For 16 crystals of space group Pm that contain nitrogen, the density and volume per atom given below were calculated at the PET-OMat-S level using UPET. The mean atomic mass requires no calculation beyond the formula and is given for reference.

\begin{tabular}{lrrr}
\hline
crystal & mean atomic mass (u) & density (g/cm³) & volume per atom (Å³) \\
\hline
In4As2PN & 82 & 5.45 & 24.927 \\
GeSn2N4 & 52 & 5.65 & 15.361 \\
Al2Ga2SbN3 & 45 & 5.00 & 14.827 \\
In2B2AsPN2 & 48 & 5.45 & 14.678 \\
Ga5In3N8 & 50 & 6.30 & 13.259 \\
Sc3GaN4 & 33 & 4.12 & 13.117 \\
Ga3In4BN8 & 49 & 6.31 & 13.012 \\
Hf2Si3GeN8 & 45 & 5.78 & 12.854 \\
ZrSi2N4 & 29 & 3.91 & 12.348 \\
Al3As3N8 & 30 & 4.10 & 12.080 \\
Sc3GaIn2N6 & 43 & 6.08 & 11.796 \\
Ta4Nb2CN5 & 83 & 11.72 & 11.704 \\
Ta4NbWCN5 & 90 & 12.96 & 11.564 \\
Al7InN8 & 26 & 3.85 & 11.218 \\
W3Mo5N8 & 71 & 11.69 & 10.148 \\
AlGaBN3 & 25 & 4.46 & 9.288 \\
\hline
\end{tabular}

Comparing volume per atom with mean atomic mass across the table reveals no clear trend. Of all entries, the volume per atom is largest for In4As2PN, at 24.927 Å³, and smallest for AlGaBN3, at 9.288 Å³. Whether all of these crystals can be made is not addressed by calculations of this type, and some of them are purely hypothetical.